### Young's modulus and basal-plane thermal expansion coefficient at 300 K for crystals of three elements

The following 11 crystals of three elements are listed with their Young's modulus and basal-plane thermal expansion coefficient at 300 K, as calculated in VASP with PBEsol.

| crystal | structure | Young's modulus (GPa) | basal-plane thermal expansion coefficient at 300 K (×10⁻⁶/K) |
|---|---|---|---|
| K2PtCl4 | P4/mmm | 20.7 | 32.6 |
| KSnBi | P6_3mc | 31.0 | 7.2 |
| AlInF6 | R-3 | 73.2 | 35.1 |
| NaSrP | P-62m | 73.3 | 18.5 |
| LuTlS2 | R-3m | 78.8 | 11.9 |
| NaTiS2 | R-3m | 104.8 | 17.5 |
| SrAgO2 | P4/mmm | 136.8 | 9.2 |
| ScInO3 | P6_3/mmc | 162.6 | 4.7 |
| CoPdO2 | R-3m | 238.3 | 6.9 |
| ZrHfC2 | P4/mmm | 433.3 | 5.4 |
| B2PN | P3m1 | 444.6 | 5.6 |

Young's modulus: maximum 444.6 GPa (B2PN), minimum 20.7 GPa (K2PtCl4). In most cases, the higher the Young's modulus, the smaller the basal-plane thermal expansion coefficient at 300 K. The tendency does not hold for NaTiS2 and KSnBi. Although the Young's modulus of NaTiS2 (104.8 GPa) is higher than that of KSnBi (31.0 GPa), its basal-plane thermal expansion coefficient at 300 K (17.5 ×10⁻⁶/K) is larger than that of KSnBi (7.2 ×10⁻⁶/K). AlInF6 and NaSrP have nearly the same Young's modulus (73.2 GPa and 73.3 GPa) but clearly different basal-plane thermal expansion coefficients at 300 K (35.1 ×10⁻⁶/K and 18.5 ×10⁻⁶/K).